### Numerical results for point defects in crystals that contain nitrogen: gap between filled and empty levels and defect formation energy

The table lists the calculated gap between filled and empty levels and defect formation energy of 16 point defects in crystals that contain nitrogen. All values were obtained with r2SCAN in GPAW.

\begin{tabular}{lrrrr}
\hline
crystal & crystal structure & defect & gap between filled and empty levels (eV) & defect formation energy (eV) \\
\hline
Na3BN2 & P2\_1/c & Na vacancy (4-fold site), cell of 23 atoms & 0.0 & 2.699 \\
B2PN & R3m & P vacancy, cell of 27 atoms & 1.0 & 2.580 \\
Si4GeSnN8 & Pm & Ge-on-Si antisite (site 1 of 4), cell of 28 atoms & 3.3 & 2.259 \\
Al5InN6 & R3 & Al vacancy (site 1 of 3), cell of 23 atoms & 0.1 & 9.146 \\
AlBN2 & R3m & B-on-Al antisite, cell of 64 atoms & 3.7 & 0.140 \\
B6PN5 & R3 & B-on-P antisite, cell of 48 atoms & 0.7 & 1.942 \\
SiGeN2O & Cc & Si-on-Ge antisite, cell of 30 atoms & 4.6 & -2.771 \\
Si3Ge2SnN8 & Pm & Ge vacancy (site 2 of 2), cell of 27 atoms & 0.1 & 8.949 \\
ScAl2InN4 & P3m1 & Sc vacancy, cell of 31 atoms & 0.1 & 9.804 \\
AlN & zinc blende & N interstitial, cell of 33 atoms & 0.8 & 8.788 \\
ZrSi4GeN8 & I-4 & Ge-on-Si antisite, cell of 28 atoms & 2.9 & 2.424 \\
Si3Ge3N8 & R-3m & Ge-on-Si antisite (4-fold site), cell of 28 atoms & 2.4 & 2.014 \\
Sc2Al3InN6 & Cm & N vacancy (next to 2 Al, 2 In and 2 Sc), cell of 35 atoms & 0.0 & 3.323 \\
MgCN2 & R-3m & O interstitial, cell of 33 atoms & 3.5 & 1.673 \\
Ge3N4 & P31c & Ge vacancy (site 1 of 2), cell of 27 atoms & 0.0 & 9.224 \\
SiGe4SnN8 & C2/m & Si-on-Ge antisite (6-fold site), cell of 28 atoms & 1.9 & -2.108 \\
\hline
\end{tabular}

The gap between filled and empty levels and the defect formation energy tend to move in opposite directions: where the gap between filled and empty levels is larger, the defect formation energy is mostly lower. The Ge-on-Si antisite in Si4GeSnN8 and the Si-on-Ge antisite in SiGe4SnN8 depart from this tendency. The gap between filled and empty levels of the Ge-on-Si antisite in Si4GeSnN8 is larger (3.3 eV against 1.9 eV), but its defect formation energy is higher (2.259 eV against -2.108 eV). All defects carry no charge. Their energies refer to exchange of atoms with the pure elements.